Worked example: change in volume per atom, maximum gap near the Fermi level and distance to the site's neighbours of carbon-doped crystals

The table below lists the change in volume per atom, maximum gap near the Fermi level and distance to the site's neighbours of 9 carbon-doped crystals, all calculated with LDA in VASP.

```
crystal  crystal structure                                                              defect  change in volume (%)  max. gap near the Fermi level (eV)  mean distance to neighbours (Å)
AlIn3N4               P3m1                                           C-doped, cell of 32 atoms                 0.357                               0.209                             2.13
GaAs              wurtzite                                           C-doped, cell of 36 atoms                −3.464                               0.441                             2.01
AlBAs2                 R3m                                           C-doped, cell of 28 atoms                −4.962                               0.450                             1.57
Al4AsP3               Amm2  C-doped, −1.2% biaxial strain in the (001) plane, cell of 32 atoms                −2.795                               1.246                             1.98
GaAlP2                P3m1                                           C-doped, cell of 36 atoms                −2.613                               1.378                             2.01
Ga3AlN4               P3m1                                           C-doped, cell of 32 atoms                 0.973                               2.249                             1.94
Si3N4                I-43d                                           C-doped, cell of 28 atoms                 1.198                               2.534                             1.81
GaAl3N4               P3m1                                           C-doped, cell of 32 atoms                 1.165                               3.006                             1.94
AlB5N6                  Cm                                           C-doped, cell of 48 atoms                 0.509                               4.274                             1.61
```

Of the crystals in the table, C-doped Si3N4 has the largest change in volume per atom, at 1.198 %, and C-doped AlBAs2 has the smallest, at −4.962 %. In most cases, a crystal whose maximum gap near the Fermi level is larger also has a larger change in volume per atom.

Not every pair follows this. The change in volume per atom of C-doped AlBAs2 (−4.962 %) is smaller than that of C-doped AlIn3N4 (0.357 %), even though C-doped AlBAs2 has a larger maximum gap near the Fermi level, 0.450 eV against 0.209 eV. If we pick out the 5 crystals that contain nitrogen, their average change in volume per atom is 0.840 %. For the others, it is −3.458 %.